Let's start with the table. It holds the distance to the site's neighbours and change in volume per atom of 7 point defects in crystals that contain antimony, all computed with CHGNet 0.3.0+D3(BJ) in the chgnet package.

```json
[
  {"crystal": "Mg6SbPN2", "crystal structure": "P4/mmm", "defect": "25% O", "mean distance to neighbours (Å)": 2.119, "change in volume (%)": -0.7},
  {"crystal": "ZnSb2O4", "crystal structure": "P4_2/mbc", "defect": "Sn-doped, cell of 28 atoms", "mean distance to neighbours (Å)": 2.133, "change in volume (%)": -2.4},
  {"crystal": "AgSbO3", "crystal structure": "Fd-3m", "defect": "Mn-doped, cell of 40 atoms", "mean distance to neighbours (Å)": 2.412, "change in volume (%)": -1.0},
  {"crystal": "Bi2Sb2Te3Se3", "crystal structure": "R3m", "defect": "Sn-doped, cell of 30 atoms", "mean distance to neighbours (Å)": 2.918, "change in volume (%)": -0.7},
  {"crystal": "SbSBr", "crystal structure": "Pnma", "defect": "12.5% Pb", "mean distance to neighbours (Å)": 3.023, "change in volume (%)": 1.1},
  {"crystal": "Bi3SbTe6", "crystal structure": "R3m", "defect": "11.1% Sn", "mean distance to neighbours (Å)": 3.141, "change in volume (%)": -0.5},
  {"crystal": "SrHfSb2Te2", "crystal structure": "Pmm2", "defect": "P-doped, −0.75% biaxial strain in the (100) plane, cell of 24 atoms", "mean distance to neighbours (Å)": 3.349, "change in volume (%)": 0.9}
]
```

As a rough pattern, crystals with a larger distance to the site's neighbours also tend to have a larger change in volume per atom, though not every pair follows it. Not every pair fits. For Mn-doped AgSbO3 the distance to the site's neighbours is 2.412 Å and for Mg6SbPN2 with 25% O it is 2.119 Å, so Mn-doped AgSbO3 is ahead there. Its change in volume per atom, however, is smaller: -1.0 % for Mn-doped AgSbO3, -0.7 % for Mg6SbPN2 with 25% O.

The distance to the site's neighbours is largest for P-doped SrHfSb2Te2 (3.349 Å) and smallest for Mg6SbPN2 with 25% O (2.119 Å). Averaged over the 3 crystals that contain tellurium, the distance to the site's neighbours is 3.136 Å. Over the remaining crystals it is 2.422 Å. Mg6SbPN2 with 25% O and Sn-doped ZnSb2O4 have nearly the same distance to the site's neighbours, 2.119 Å and 2.133 Å, but their change in volume per atom differs clearly: -0.7 % against -2.4 %.